**Calculated maximum atomic spin moment and gap between filled and empty levels for point defects in crystals that contain chlorine**

The table below lists the maximum atomic spin moment and gap between filled and empty levels of 6 point defects in crystals that contain chlorine, calculated with mBJ in VASP 6.6.1. All structures had been relaxed with r2SCAN before these calculations were made.

```
crystal	crystal structure	defect	max. spin moment of an atom (μB)	gap between filled and empty levels (eV)
CsCl	rock salt	Cs vacancy, cell of 31 atoms	0.142	0.0
Ba2TlPCl2	P-6m2	Tl-on-Ba antisite, cell of 24 atoms	0.105	0.8
Rb2PbCl6	Fm-3m	Bi-doped, cell of 36 atoms	0.139	0.5
BaClF	P4/nmm	12.5% O	0.748	4.2
KCl	rock salt	K vacancy, cell of 31 atoms	0.139	0.0
Hg3S2Cl2	I2_13	25% Se	0.533	0.0
```

Plotting the maximum atomic spin moment against the gap between filled and empty levels for these entries gives no recognizable trend.